This table holds elastic constant C44, elastic constant C11 and elastic constant C12 for 8 crystals that contain oxygen, each obtained from PBE+U calculations run in SIESTA.

| crystal | C44 (GPa) | C11 (GPa) | C12 (GPa) |
|---|---|---|---|
| SnO2 (P3_221) | 1.5 | 13 | 13 |
| Cu2O (Pn-3m) | 2.9 | 103 | 98 |
| CuPb2BrO2 (R-3m) | 6.6 | 70 | 46 |
| TiSiO4 (F-43m) | 32.5 | 128 | 96 |
| CdCO3 (R-3c) | 34.6 | 184 | 94 |
| CdO (rock salt) | 61.0 | 213 | 101 |
| HfTiPb2O6 (Fm-3m) | 70.3 | 290 | 102 |
| NiO (R-3m) | 103.5 | 328 | 122 |

As a rule, the entries with higher elastic constants C11 also show higher elastic constants C44. The trend breaks for Cu2O and CuPb2BrO2. Although the elastic constant C11 of Cu2O is higher, at 103 GPa against 70 GPa, its elastic constant C44 of 2.9 GPa is lower than the 6.6 GPa of CuPb2BrO2.